The elastic constant C13 and bulk modulus of crystals of space group R3m that contain phosphorus

This table brings together 13 crystals of space group R3m that contain phosphorus and reports their elastic constant C13 and bulk modulus, which we compute with SevenNet-l3i5 in SevenNet. Unlike the other columns, the mean atomic mass needs no calculation, since the formula fixes it.

\begin{tabular}{lrrr}
\hline
crystal & mean atomic mass (u) & C13 (GPa) & bulk modulus (GPa) \\
\hline
Ga2In2Sb3P & 95.67 & 21.8 & 36.2 \\
GaIn3Sb2P2 & 89.96 & 25.5 & 41.5 \\
In4SbAs2P & 95.23 & 27.4 & 43.9 \\
In5As2P3 & 81.69 & 30.8 & 53.3 \\
GaIn4As4P & 85.97 & 31.5 & 51.2 \\
Ga3In2P5 & 59.37 & 33.4 & 60.5 \\
Ga5As4P & 67.93 & 35.4 & 62.5 \\
Al2Ga3As4P & 59.38 & 35.4 & 63.3 \\
Al3In2As3P2 & 59.73 & 35.6 & 62.0 \\
Ga4SbAs2P & 72.68 & 36.6 & 60.5 \\
Al5SbAs3P & 51.24 & 38.1 & 61.9 \\
Al4SbAs2P & 51.31 & 38.9 & 61.8 \\
Al2SbP & 51.67 & 39.1 & 58.7 \\
\hline
\end{tabular}

The table shows a tendency for the elastic constant C13 to decrease as the mean atomic mass increases. Compare Ga4SbAs2P with Ga3In2P5: the mean atomic mass of Ga4SbAs2P, 72.68 u, exceeds that of Ga3In2P5, 59.37 u, yet the elastic constant C13 of Ga4SbAs2P, 36.6 GPa, is higher than the 33.4 GPa of Ga3In2P5. The elastic constant C13 drops step by step as one element descends its group: Al4SbAs2P 38.9 GPa, Ga4SbAs2P 36.6 GPa, In4SbAs2P 27.4 GPa. At the top of the range in elastic constant C13 stands Al2SbP with 39.1 GPa. At the bottom stands Ga2In2Sb3P with 21.8 GPa. Of the crystals in the table, 7 contain indium. Their mean elastic constant C13 is 29.4 GPa, against 37.2 GPa for the remainder.